### Point defects in crystals that contain phosphorus: calculated change in volume per atom, distance to the site's neighbours and substitution energy

The following values of change in volume per atom, distance to the site's neighbours and substitution energy were obtained from PET-MAD-S 1.6 calculations in UPET for 11 point defects in crystals that contain phosphorus.

```
crystal    crystal structure                      defect  change in volume (%)  mean distance to neighbours (Å)  substitution energy (eV)
Ir2P            antifluorite   C-doped, cell of 24 atoms                 -1.62                             2.33                      4.74
Ga2PN                   P3m1   S-doped, cell of 36 atoms                  0.04                             2.34                     -1.00
GaP              zinc blende  As-doped, cell of 32 atoms                  0.76                             2.42                      0.22
ZnGeP2                 P-4m2   S-doped, cell of 32 atoms                  0.44                             2.43                     -0.11
TaP                   I4_1md   V-doped, cell of 36 atoms                 -0.71                             2.47                      0.29
Al6SbAs4P               P3m1   S-doped, cell of 48 atoms                 -0.32                             2.49                     -0.51
AlGaSbP           I2_12_12_1  Hg-doped, cell of 32 atoms                  0.97                             2.65                      1.00
MoP                  WC type  La-doped, cell of 36 atoms                  3.73                             2.66                      2.10
CaMgHf2P4             P4/mmm  In-doped, cell of 64 atoms                  0.37                             2.70                      1.36
In4SbAs2P               P3m1  Se-doped, cell of 32 atoms                  1.51                             2.79                     -0.46
Cs2P3                   Fmmm   K-doped, cell of 30 atoms                 -1.35                             3.52                      0.17
```

The substitution energy ranges from -1.00 eV for S-doped Ga2PN to 4.74 eV for C-doped Ir2P. In this set of crystals, the change in volume per atom does not follow the substitution energy in any recognizable way. All defects considered are neutral. Their energies are given for atoms exchanged with the pure elements.